Using UPET and PET-OMAD-S, I worked out the maximum zone-centre phonon frequency without LO shift and elastic constant C13 of 13 crystals of three elements. The results are gathered in the table.

| crystal | structure | max. phonon at Γ, no LO shift (cm⁻¹) | C13 (GPa) |
|---|---|---|---|
| CaPbS2 | P4/mmm | 183.33 | 17.4 |
| GaInBi2 | P3m1 | 164.95 | 21.2 |
| RbLuSe2 | R-3m | 166.01 | 22.1 |
| Ga2In5Sb7 | R3m | 205.08 | 25.4 |
| SrAgGe3 | I4mm | 209.52 | 48.9 |
| ZrZnH6 | R-3m | 1238.10 | 59.3 |
| MgSnN2 | P3m1 | 657.36 | 65.2 |
| Zr2Al3In3 | P-4m2 | 258.57 | 75.8 |
| Ni2NCl | P-4m2 | 717.65 | 86.3 |
| YOF | R-3m | 461.02 | 99.4 |
| NbGaC2 | P3m1 | 753.76 | 102.9 |
| Si4SnC5 | I-4m2 | 856.84 | 121.7 |
| ZrW2N3 | P3m1 | 677.91 | 206.1 |

Crystals with a higher maximum zone-centre phonon frequency without LO shift mostly turn out to have a higher elastic constant C13 as well. The rule does not hold for ZrZnH6 compared with YOF. Its maximum zone-centre phonon frequency without LO shift is higher (1238.10 cm⁻¹ versus 461.02 cm⁻¹), but its elastic constant C13 is lower (59.3 GPa versus 99.4 GPa).

I found another exception in NbGaC2 and ZrW2N3. Although NbGaC2 has the higher maximum zone-centre phonon frequency without LO shift of the two, 753.76 cm⁻¹ versus 677.91 cm⁻¹, its elastic constant C13 is lower: 102.9 GPa against 206.1 GPa for ZrW2N3. ZrW2N3 has the highest elastic constant C13 here (206.1 GPa), while CaPbS2 sits at the other end with 17.4 GPa.